## Table of minimum direct gaps for crystals of four elements

The minimum direct gaps of 6 crystals of four elements were calculated with GLLB-SC. The program was GPAW 26.7.0. The results are in the table. The structures used here come from an earlier relaxation with LDA. Note the mean atomic mass column. It is taken from the formula, not from the calculations.

| crystal | structure | mean atomic mass (u) | minimum direct gap (eV) |
|---|---|---|---|
| ScAl2BiO6 | I-42m | 40.39 | 5.0 |
| BaCaTi2O6 | Fm-3m | 36.91 | 4.0 |
| YSc3In2N6 | C2/m | 44.79 | 2.1 |
| YInAg2Te4 | I-4 | 116.23 | 2.2 |
| NaAg2PS4 | I-42m | 49.74 | 3.7 |
| SiGeN2O | Cm | 28.95 | 6.1 |

Of all the crystals, SiGeN2O has the largest minimum direct gap. It is 6.1 eV. At the other end stands YSc3In2N6, with 2.1 eV. The minimum direct gap and the mean atomic mass mostly move in opposite ways. A crystal with a larger minimum direct gap usually has a lower mean atomic mass. The trend fails for ScAl2BiO6 and BaCaTi2O6. Their minimum direct gap values are 5.0 eV and 4.0 eV. Their mean atomic mass values are 40.39 u and 36.91 u. The mean atomic mass of ScAl2BiO6 is higher, although its minimum direct gap is larger. 3 crystals in the table contain oxygen. Their mean minimum direct gap is 5.0 eV. The other crystals have a mean minimum direct gap of 2.7 eV.